Properties of point defects in crystals that contain iron: defect formation energy, maximum shift of a host atom and outward shift of the neighbours

Listed here are 8 point defects in crystals that contain iron with their defect formation energy, maximum shift of a host atom and outward shift of the neighbours. The values were calculated with PBE, using the unnamed code.

```
crystal      crystal structure                                                             defect  defect formation energy (eV)  max. shift of a host atom (Å)  mean outward shift of neighbours (Å)
MnFe2Co6Si3             I4/mmm  Mn-on-Co antisite (next to 2 Fe, 2 Mn and 4 Si), cell of 24 atoms                           0.2                           0.01                                -0.006
MnFePd6                  Fm-3m                                Pd-on-Mn antisite, cell of 32 atoms                           1.0                           0.02                                 0.019
FeCo                      R-3m                                Fe-on-Co antisite, cell of 32 atoms                           0.3                           0.02                                 0.022
FePt3                   P4/mmm                                       Fe vacancy, cell of 31 atoms                           0.5                           0.02                                -0.014
FeCoSi4                   R-3m                                       Fe vacancy, cell of 23 atoms                           1.5                           0.03                                 0.017
LaFe4P12                  Im-3                                       Fe vacancy, cell of 33 atoms                           3.9                           0.04                                 0.036
Fe5CoNi2Pd2               P2/m                                Fe-on-Ni antisite, cell of 30 atoms                           0.4                           0.04                                 0.011
FeNiB2                  Pmn2_1                                       Fe vacancy, cell of 31 atoms                           1.6                           0.17                                -0.027
```

Crystals with a larger maximum shift of a host atom tend to have a higher defect formation energy as well, although the relation is not strict. Compared with the Pd-on-Mn antisite in MnFePd6, the Fe-on-Ni antisite in Fe5CoNi2Pd2 has the larger maximum shift of a host atom (0.04 Å against 0.02 Å) and yet the lower defect formation energy (0.4 eV against 1.0 eV). The maximum shift of a host atom ranges from 0.01 Å for the Mn-on-Co antisite in MnFe2Co6Si3 to 0.17 Å for the Fe vacancy in FeNiB2. The defects are neutral, and their energies are for atoms exchanged with the pure elements.